The formation energy, mean nearest-neighbour distance and density of crystals that contain oxygen compared

The formation energy, mean nearest-neighbour distance and density of 7 crystals that contain oxygen were calculated with MACE-MPA-0 in MACE, and the results are collected in the following table. The mean atomic mass in the table is not a result of the calculations but follows directly from the formula.

\begin{tabular}{lrrrrr}
\hline
crystal & structure & mean atomic mass (u) & formation energy (eV/atom) & mean nearest-neighbour distance (Å) & density (g/cm³) \\
\hline
LiCuAg6O4 & I222 & 65.14 & -0.438 & 2.10 & 7.34 \\
BaCa3O & Pm-3m & 54.71 & -0.851 & 2.88 & 3.02 \\
Sb4PClO4 & C2/m & 61.75 & -0.991 & 2.27 & 5.40 \\
MgZnCu2O4 & Pm & 35.10 & -1.332 & 1.97 & 4.85 \\
GeSnO4 & Pnc2 & 42.56 & -1.744 & 1.92 & 6.46 \\
Ga2O3 & R3m & 37.49 & -1.934 & 1.97 & 5.88 \\
YScO3 & Pmm2 & 36.37 & -3.393 & 2.16 & 4.19 \\
\hline
\end{tabular}

There is a general tendency for the formation energy to be higher in crystals whose mean atomic mass is higher, even if not every pair follows it. A case that runs against it is Ga2O3, whose mean atomic mass of 37.49 u exceeds the 35.10 u of MgZnCu2O4, while its formation energy of -1.934 eV/atom is lower than the value for MgZnCu2O4, -1.332 eV/atom. The formation energy ranges from -3.393 eV/atom for YScO3 up to -0.438 eV/atom for LiCuAg6O4.

We should add that calculations like these do not establish that all of the crystals can be made. Some of them exist only on paper.